# Calculated formation energy, elastic constant C11, elastic constant C33 and elastic constant C12 of crystals of space group P-6m2

The table below lists the formation energy, elastic constant C11, elastic constant C33 and elastic constant C12 of 14 crystals of space group P-6m2, all of which were calculated with PET-OMAD-S in UPET.

| crystal | formation energy (eV/atom) | C11 (GPa) | C33 (GPa) | C12 (GPa) |
|---|---|---|---|---|
| PtRu5 | 0.0198 | 546 | 560 | 187 |
| W4MoN5 | -0.3480 | 536 | 565 | 213 |
| TaNb4CN4 | -1.1562 | 508 | 671 | 168 |
| Hf2NbMoN4 | -1.3463 | 452 | 457 | 180 |
| TaNb5C6 | -0.2541 | 428 | 606 | 149 |
| HfNbC2 | -0.2191 | 407 | 594 | 122 |
| Nb4SeS3 | -0.9892 | 217 | 286 | 114 |
| ScTi6W | 0.1148 | 177 | 197 | 93 |
| La2ZnPtGe2 | -0.9353 | 168 | 89 | 74 |
| Pt2SnBi | -0.4025 | 160 | 230 | 103 |
| InCuAg2 | 0.1330 | 130 | 143 | 83 |
| Y2TlP3 | -0.8001 | 116 | 157 | 51 |
| Sc2Pb2P2C | -0.1366 | 81 | 109 | 57 |
| Ti6InPb | -0.1510 | 5 | 183 | 254 |

Of all the crystals listed, TaNb4CN4 shows the highest elastic constant C33 (671 GPa) and La2ZnPtGe2 the lowest (89 GPa). On the whole, the elastic constant C33 is higher where the elastic constant C11 is higher, even if not every pair of crystals follows this pattern.

An exception to the trend appears when La2ZnPtGe2 is compared with Ti6InPb. The elastic constant C11 of La2ZnPtGe2, 168 GPa, is higher than that of Ti6InPb, 5 GPa, and still its elastic constant C33 is lower, 89 GPa against 183 GPa. In the results for PtRu5 and TaNb5C6, the expected ordering is broken once more, as the elastic constant C33 of PtRu5, 560 GPa, is lower than the 606 GPa of TaNb5C6, even though PtRu5 has the higher elastic constant C11, with 546 GPa compared with 428 GPa. The 3 crystals that contain nitrogen have a mean elastic constant C33 of 564 GPa, while the remaining crystals average 287 GPa.